The table lists the density of states near the Fermi level and work function of 6 films with (110) faces that contain aluminium, calculated with PBE in VASP. All calculations start from structures relaxed with PBEsol.

```
crystal            crystal structure                     film  DOS within 0.2 eV of the Fermi level (states/eV per atom)  work function (eV)
MgSc2Al(110)                 Heusler                    7.3 Å                                                        0.9                 4.0
Al2Fe3Co5(110)                     –  10 Å, Al at the surface                                                        0.6                 4.7
TaAl(110)                     P4/mmm                    9.9 Å                                                        0.6                 4.1
Al2CuRu(110)                    Cmme                    6.4 Å                                                        0.5                 4.7
Al3NiRu(110)                    I4mm                    8.6 Å                                                        0.4                 4.6
Al6Ni5Ru5Si4(110)                  –  10 Å, Si at the surface                                                        0.3                 4.9
```

The work function is largest for Al6Ni5Ru5Si4(110) and smallest for MgSc2Al(110), with values of 4.9 eV and 4.0 eV. Sorting by density of states near the Fermi level roughly reverses the order by work function: a higher density of states near the Fermi level mostly goes with a smaller work function. Al2Fe3Co5(110) goes against this tendency. Its density of states near the Fermi level is higher than that of Al3NiRu(110) (0.6 states/eV per atom against 0.4 states/eV per atom), yet its work function is larger (4.7 eV against 4.6 eV). Among the 3 crystals that contain ruthenium, the work function averages 4.7 eV. The other crystals average 4.3 eV.